# Crystals that contain gold: calculated band gaps

For 18 crystals that contain gold, the band gaps were calculated in VASP 6.6.1 at the HSE06 level and are listed below. Structures used here had been relaxed beforehand with PBE+D3(BJ). Unlike the other columns, the mean atomic mass is taken from the formula rather than calculated.

```
crystal      structure  band gap (eV)  mean atomic mass (u)
AuAsP2Se7           C2          1.102                 80.60
AuIO4            I-42m          0.000                 64.64
ScAuSe2           P3m1          0.724                 99.97
Au2BrCl          I-4m2          2.422                127.32
CuAuO4F2            C2          1.523                 45.31
AuBr          P4_2/ncm          2.520                138.44
Ga2Au2TeSe3       P3m1          0.000                112.24
InAuSeS           P3m1          0.000                105.71
ScAuSeS           P3m1          0.672                 88.24
Au4BrCl3          Imm2          2.377                121.77
AuBiSe2           P3m1          0.000                140.97
AuBiH4O4          P2/m          3.251                 47.40
AuCl          I4_1/amd          2.326                116.21
AuHO              Aem2          1.250                 71.33
GaAuCl4           C2/m          2.377                 68.08
GaAuSeS          P-6m2          0.000                 94.43
AlAuSeS           P3m1          0.000                 83.75
InAuSe2           P3m1          0.000                117.43
```

Similar band gap does not guarantee similar mean atomic mass: Au2BrCl (2.422 eV, 127.32 u) and GaAuCl4 (2.377 eV, 68.08 u) are a case in point. There is no evident trend linking mean atomic mass to band gap in the data below. Mean band gap: 0.278 eV for the 9 crystals that contain selenium, 2.005 eV for all others.